For 11 crystals of space group C2/m that contain silicon, formation energy, density and volume per atom were calculated with r2SCAN in VASP. The table sums up what came out. Keep in mind that the mean atomic mass is taken from the formula rather than calculated.

| crystal | formation energy (eV/atom) | density (g/cm³) | mean atomic mass (u) | volume per atom (Å³) |
|---|---|---|---|---|
| Ru2W3Si10 | -0.2780 | 8.63 | 69.0 | 13.3 |
| HfSi3O8 | -3.0254 | 6.11 | 32.6 | 8.9 |
| HfSi3Se8 | -0.4050 | 5.65 | 74.5 | 21.9 |
| NbVSi4 | -0.3779 | 5.19 | 42.7 | 13.6 |
| SiGeSn2 | 0.1203 | 5.04 | 84.5 | 27.9 |
| CoNi4Si10 | -0.3899 | 4.98 | 38.3 | 12.8 |
| Zn2Si2GeO8 | -2.2320 | 4.57 | 29.8 | 10.8 |
| HfSi3S8 | -0.6650 | 3.94 | 43.3 | 18.2 |
| Sr2SiCN4 | -0.8204 | 3.09 | 33.9 | 18.2 |
| SiC | 0.2106 | 3.08 | 20.0 | 10.8 |
| Mg6Si2SO | -0.7893 | 2.34 | 25.0 | 17.8 |

Of all the crystals listed, SiGeSn2 has the largest volume per atom (27.9 Å³) and HfSi3O8 the smallest (8.9 Å³). In most cases a larger volume per atom goes along with a higher mean atomic mass.

Sr2SiCN4 and Ru2W3Si10 are a case where it does not hold. Sr2SiCN4 has 18.2 Å³ for volume per atom and Ru2W3Si10 has 13.3 Å³, yet the mean atomic mass of Sr2SiCN4 is lower, at 33.9 u against 69.0 u. The same kind of exception shows up for Mg6Si2SO and CoNi4Si10. Although Mg6Si2SO has the larger volume per atom of the two (17.8 Å³ vs. 12.8 Å³), its mean atomic mass of 25.0 u is lower than the 38.3 u of CoNi4Si10.